Calculated transverse speed of sound and entropy at 298 K of crystals of space group I-42d

The following table holds calculated values. It gives the transverse speed of sound and entropy at 298 K for 9 crystals of space group I-42d. The calculations used PET-OMAD-S in UPET 0.3.1. The mean atomic mass is not a result of the calculations. It follows from the formula of each crystal.

| crystal | mean atomic mass (u) | transverse speed of sound (km/s) | entropy at 298 K (J/(K·mol of atoms)) |
|---|---|---|---|
| CuInS2 | 60.6 | 2.2 | 34 |
| GaAlP2 | 39.7 | 3.7 | 24 |
| In2AsP | 83.9 | 2.3 | 36 |
| AgGaS2 | 60.4 | 2.1 | 34 |
| LiAlTe2 | 72.3 | 1.6 | 36 |
| AlAgTe2 | 97.5 | 1.7 | 42 |
| BeSnP2 | 47.4 | 3.3 | 24 |
| Be2TeSe | 56.1 | 3.0 | 25 |
| ZnSiAs2 | 60.8 | 3.0 | 30 |

Where the entropy at 298 K is higher, the mean atomic mass is usually higher too. Compare AgGaS2 with ZnSiAs2. The entropy at 298 K is higher for AgGaS2 (34 J/(K·mol of atoms) against 30 J/(K·mol of atoms)). The mean atomic mass is lower for AgGaS2 (60.4 u against 60.8 u). This runs against the tendency. 3 crystals in the table contain phosphorus. Their mean entropy at 298 K is 28 J/(K·mol of atoms). The mean for the other crystals is 34 J/(K·mol of atoms).